This table contains 6 crystals of space group I-42d. Their lattice parameter a, band gap and density were computed in the unnamed plane-wave code with HISS+SOC. The values of mean atomic mass were obtained from the formula, not from the calculations.

| crystal | a (Å) | band gap (eV) | mean atomic mass (u) | density (g/cm³) |
|---|---|---|---|---|
| GeSe2 | 5.921 | 2.948 | 76.9 | 4.591 |
| LiGaSe2 | 5.848 | 3.588 | 58.7 | 4.226 |
| MgGeP2 | 5.740 | 2.351 | 39.7 | 3.035 |
| LiGaS2 | 5.551 | 4.859 | 35.2 | 2.965 |
| GaCuS2 | 5.344 | 2.876 | 49.3 | 4.386 |
| CuBSe2 | 5.307 | 2.710 | 58.1 | 5.740 |

Of all entries, CuBSe2 has the highest density, at 5.740 g/cm³, while LiGaS2 has the lowest, at 2.965 g/cm³. Crystals with a higher density tend to have a higher mean atomic mass as well.

An exception is found in GaCuS2 and LiGaSe2: the density of GaCuS2 is higher (4.386 g/cm³ against 4.226 g/cm³), yet its mean atomic mass is lower (49.3 u against 58.7 u). The atoms of LiGaSe2 take up more room than those of GaCuS2, with a volume per atom of 23.05 Å³ against 18.68 Å³. This is why LiGaSe2 is the less dense of the two even though its atoms are heavier, density being the mean atomic mass divided by the volume per atom. The mean density is 4.852 g/cm³ for the 3 crystals that contain selenium and 3.462 g/cm³ for all others.